What you see in the table are the density of states near the Fermi level and defect formation energy of 8 titanium vacancies, calculated with PBEsol using Quantum ESPRESSO.

| crystal | crystal structure | defect | DOS within 0.4 eV of the Fermi level (states/eV per atom) | defect formation energy (eV) |
|---|---|---|---|---|
| TiMoN2 | Pmm2 | Ti vacancy, cell of 31 atoms | 0.269 | 5.37 |
| Ti4CN3 | Pm-3m | Ti vacancy (next to 2 C and 4 N), cell of 31 atoms | 0.320 | 5.27 |
| TiMo3N4 | P6_3/mmc | Ti vacancy, cell of 31 atoms | 0.436 | 4.46 |
| Ti4Si7Ge | C2 | Ti vacancy (site 3 of 3), cell of 23 atoms | 0.446 | 4.06 |
| ZrHfTiN3 | P3m1 | Ti vacancy, cell of 23 atoms | 0.295 | 3.61 |
| HfTiN2 | Pmmn | Ti vacancy, cell of 31 atoms | 0.350 | 3.29 |
| Ti2SiC | Pmm2 | Ti vacancy (12-fold site), +0.8% biaxial strain in the (001) plane, cell of 31 atoms | 0.651 | 2.61 |
| TiO | C2/m | Ti vacancy (site 2 of 3), cell of 29 atoms | 0.474 | -3.22 |

- If you scan the density of states near the Fermi level column, the top value belongs to the Ti vacancy in Ti2SiC with 0.651 states/eV per atom and the bottom value to the Ti vacancy in TiMoN2 with 0.269 states/eV per atom.
- Roughly speaking, the crystals with the higher defect formation energy are the ones with the lower density of states near the Fermi level, though there are exceptions.
- Not every pair fits. For the Ti vacancy in TiMo3N4 the defect formation energy is 4.46 eV and for the Ti vacancy in ZrHfTiN3 it is 3.61 eV, so the Ti vacancy in TiMo3N4 is ahead there. Its density of states near the Fermi level, however, is higher: 0.436 states/eV per atom for the Ti vacancy in TiMo3N4, 0.295 states/eV per atom for the Ti vacancy in ZrHfTiN3.
- Group the crystals into those that contain nitrogen, 5 of them, and the others. The mean density of states near the Fermi level is 0.334 states/eV per atom for the first group and 0.524 states/eV per atom for the second.